The elastic constant C13, Young's modulus and Poisson's ratio were calculated for 10 crystals that contain silicon. The method is PET-OMAD-S. The program is UPET 0.3.1. Note on the mean atomic mass: it is taken from the formula. It was not calculated.

| crystal | structure | C13 (GPa) | Young's modulus (GPa) | Poisson's ratio | mean atomic mass (u) |
|---|---|---|---|---|---|
| SiPb3 | P-4m2 | 31 | 29.17 | 0.362 | 162.4 |
| SiGe4Sn8Pb3 | P3m1 | 26 | 47.28 | 0.316 | 118.1 |
| Ti3Ta3Si2B | P-62m | 107 | 240.08 | 0.266 | 83.7 |
| TaSi2 | P6_422 | 103 | 308.50 | 0.213 | 79.0 |
| Pd3Si2 | P-3m1 | 120 | 72.89 | 0.422 | 75.1 |
| HfBeSi | P6_3/mmc | 75 | 287.72 | 0.168 | 71.9 |
| Mo2SiC | P-6m2 | 172 | 361.90 | 0.263 | 58.0 |
| Si5Ge | I-4m2 | 61 | 122.51 | 0.257 | 35.5 |
| Si7GeC8 | R3m | 61 | 399.83 | 0.180 | 22.8 |
| Si2B13 | R-3m | 10 | 224.25 | 0.234 | 13.1 |

Crystals with a higher Young's modulus mostly have a lower Poisson's ratio. One exception is Ti3Ta3Si2B. It has a higher Young's modulus than Si5Ge (240.08 GPa against 122.51 GPa), but a higher Poisson's ratio (0.266 against 0.257).

The trend likewise fails for Mo2SiC and HfBeSi. With 361.90 GPa, Mo2SiC has a higher Young's modulus than HfBeSi at 287.72 GPa. But Mo2SiC has a higher Poisson's ratio: 0.263 against 0.168. The Poisson's ratio ranges from 0.168 for HfBeSi to 0.422 for Pd3Si2.